Below are distance to the site's neighbours, substitution energy and change in volume per atom of 11 point defects in crystals that contain tantalum. All values come from PBEsol calculations run in GPAW.

```
crystal	crystal structure	defect	mean distance to neighbours (Å)	substitution energy (eV)	change in volume (%)
TaC	rock salt	Sn-doped, cell of 32 atoms	2.25	5.5	1.215
Ta5Si3	I4/mcm	Sb-doped, cell of 32 atoms	2.70	3.1	1.857
ZrTaC2	P-3m1	V-doped, cell of 36 atoms	2.21	1.5	-1.739
TaNbGa6	P4/mmm	Cd-doped, cell of 32 atoms	2.84	0.9	1.087
TaNb3As2P2	Cm	Mo-doped, cell of 24 atoms	2.53	0.9	-0.814
TaSi2	P6_222	Al-doped, cell of 27 atoms	2.85	0.3	0.675
TaGe2	P6_222	Al-doped, cell of 27 atoms	2.77	-0.2	-0.066
TiTaAl6	Cmmm	Zr-doped, cell of 32 atoms	2.86	-0.2	1.215
TaAl3	I4/mmm	Hf-doped, cell of 36 atoms	2.84	-0.3	0.897
Ta6GeSn	Pm-3	Si-doped, cell of 32 atoms	2.86	-0.4	-0.290
Ta3SiGe5	C2	Zr-doped, cell of 27 atoms	2.80	-0.9	1.094
```

Where the distance to the site's neighbours is larger, the substitution energy is lower in most cases. The comparison between Zr-doped TiTaAl6 and Zr-doped Ta3SiGe5 breaks the pattern. The distance to the site's neighbours is 2.86 Å for Zr-doped TiTaAl6 and 2.80 Å for Zr-doped Ta3SiGe5, but the substitution energy of Zr-doped TiTaAl6, −0.2 eV, is higher than the −0.9 eV found for Zr-doped Ta3SiGe5. Al-doped TaGe2 and Cd-doped TaNbGa6 give one more exception. Although the distance to the site's neighbours of Cd-doped TaNbGa6 is larger (2.84 Å compared with 2.77 Å), the substitution energy of Cd-doped TaNbGa6 is higher: 0.9 eV compared with −0.2 eV for Al-doped TaGe2.

The defect energies assume neutral defects and atoms exchanged with the pure elements.